Table of band gap and formation energy for crystals of space group Cmc2_1

This table contains calculated values of the band gap and formation energy for 11 crystals of space group Cmc2_1. The calculations were made with LDA in GPAW 26.7.0. Mean atomic masses are taken from the chemical formula and are not results of the calculations. Measured band gaps are usually larger than those calculated with LDA.

| crystal | band gap (eV) | mean atomic mass (u) | formation energy (eV/atom) |
|---|---|---|---|
| TiNbMn2Fe2 | 0.000 | 60.39 | -0.32 |
| WP2 | 0.000 | 81.93 | -0.51 |
| K2Se3 | 0.642 | 63.02 | -0.83 |
| CsHgSbSe3 | 0.835 | 115.36 | -0.55 |
| CsHgSbSe2S | 0.929 | 107.54 | -0.57 |
| CsHgSbS3 | 1.174 | 91.91 | -0.63 |
| Al2GaAs3 | 1.234 | 58.08 | -0.41 |
| Al3As2N | 1.471 | 40.80 | -0.75 |
| Ge2N2O | 2.862 | 37.85 | -0.79 |
| Li2GeO3 | 3.685 | 22.42 | -2.20 |
| Si2N2O | 4.985 | 20.04 | -1.91 |

A tendency is seen for the band gap to be smaller in crystals whose mean atomic mass is higher. CsHgSbSe2S does not follow this tendency. Compared with TiNbMn2Fe2, it has the higher mean atomic mass (107.54 u against 60.39 u), but the larger band gap (0.929 eV against 0.000 eV). In addition, CsHgSbSe3 deviates from the tendency when compared with WP2. Its mean atomic mass is higher (115.36 u compared with 81.93 u), whereas its band gap is larger than that of WP2 (0.835 eV compared with 0.000 eV). For the 3 crystals that contain oxygen, the band gap averages 3.844 eV. The remaining crystals average 0.786 eV.